The 11 crystals that contain silicon below are listed with their Debye temperature and Young's modulus, computed by PBEsol in VASP.

```
crystal         structure  elastic Debye temperature (K)  Young's modulus (GPa)
SiSn2N4            spinel                         683.52                    357
Zr2SiN4            spinel                         713.37                    328
Ni2Pd3PtSi3          Amm2                         367.58                    184
FeNiSi4            P4/mmm                         522.76                    176
ZrSiTe             P4/nmm                         347.03                    133
Ca6SiGeO2          P4/mmm                         506.25                    127
Si3Sn                Cmcm                         416.49                    117
SiSn           I2_12_12_1                         314.38                     92
Mg2SiGeAs4            I-4                         298.36                     68
GaCuSiSe4             I-4                         265.16                     65
Ca2Si        antifluorite                         378.23                     63
```

- No crystal in the table exceeds Zr2SiN4 in Debye temperature (713.37 K), and none falls below GaCuSiSe4 (265.16 K).
- A higher Young's modulus mostly goes with a higher Debye temperature in these crystals.
- Counter to this, Ni2Pd3PtSi3 combines a higher Young's modulus than Ca6SiGeO2 (184 GPa against 127 GPa) with a lower Debye temperature (367.58 K against 506.25 K).